Listed here are 9 crystals with the wurtzite structure with their lattice parameter c, elastic constant C12, elastic constant C13 and minimum direct gap, calculated at the r2SCAN+D3(BJ) level using GPAW.

```
crystal	c (Å)	C12 (GPa)	C13 (GPa)	minimum direct gap (eV)
AlN	4.9689	145.2	110	5.01
AlP	6.3310	64.2	46	2.95
BP	5.2776	59.2	21	2.90
AlAs	6.5661	54.0	37	2.33
ZnSe	6.5205	52.2	39	2.03
GaP	6.3402	60.7	41	1.78
CdS	6.7300	55.4	48	1.64
InP	6.8067	52.6	39	1.18
GaAs	6.5699	50.2	32	1.08
```

The table shows a general trend of smaller lattice parameters c in crystals with larger minimum direct gaps. Compared with GaP, AlAs has a larger minimum direct gap, 2.33 eV against 1.78 eV. Its lattice parameter c, however, is larger: 6.5661 Å for AlAs and 6.3402 Å for GaP. Of the crystals in the table, 3 contain aluminium. Their mean minimum direct gap is 3.43 eV, compared with 1.77 eV for the remaining ones. Among these crystals, the minimum direct gap reaches its maximum of 5.01 eV for AlN and its minimum of 1.08 eV for GaAs. Each step down the group in AlN 5.01 eV, AlP 2.95 eV, AlAs 2.33 eV brings a decrease in minimum direct gap.